The lattice parameter c, longitudinal speed of sound and minimum optical phonon frequency of crystals of the NiAs type

Below are the lattice parameter c, longitudinal speed of sound and minimum optical phonon frequency of 16 crystals of the NiAs type. None of these numbers comes from experiment. They were all calculated in the unnamed plane-wave code at the PBEsol level.

| crystal | c (Å) | longitudinal speed of sound (km/s) | min. optical phonon at Γ (cm⁻¹) |
|---|---|---|---|
| SmY | 11.65 | 2.9 | 38.1 |
| ZrTe | 7.86 | 5.0 | 129.1 |
| ZrSe | 7.37 | 5.7 | 168.9 |
| ScTe | 6.94 | 4.5 | 120.1 |
| MoP | 6.40 | 7.7 | 178.7 |
| AuPb | 5.59 | 2.7 | 60.1 |
| AuSn | 5.54 | 3.2 | 53.3 |
| NbN | 5.51 | 8.6 | 176.2 |
| PtPb | 5.47 | 3.2 | 73.5 |
| PtSb | 5.47 | 3.8 | 53.4 |
| HfN | 5.39 | 6.1 | 129.3 |
| NiSe | 5.10 | 4.8 | 97.1 |
| NiSb | 5.07 | 4.8 | 133.3 |
| NiS | 5.07 | 5.7 | 93.8 |
| AlN | 4.86 | 11.2 | 198.3 |
| NbCu | 4.66 | 5.1 | 139.1 |

In this set, AlN has the highest minimum optical phonon frequency: 198.3 cm⁻¹. SmY lies at the other end, with 38.1 cm⁻¹. A rough rule holds in this set. A higher minimum optical phonon frequency tends to come with a higher longitudinal speed of sound. Treat it as a tendency only. The trend does not hold for every pair. Compare NiSb with NiS. The minimum optical phonon frequency of NiSb is 133.3 cm⁻¹, that of NiS is 93.8 cm⁻¹. But the longitudinal speed of sound of NiSb is lower, at 4.8 km/s against 5.7 km/s. The mean minimum optical phonon frequency is 167.9 cm⁻¹ for the 3 crystals that contain nitrogen. It is 103.0 cm⁻¹ for the others in the table.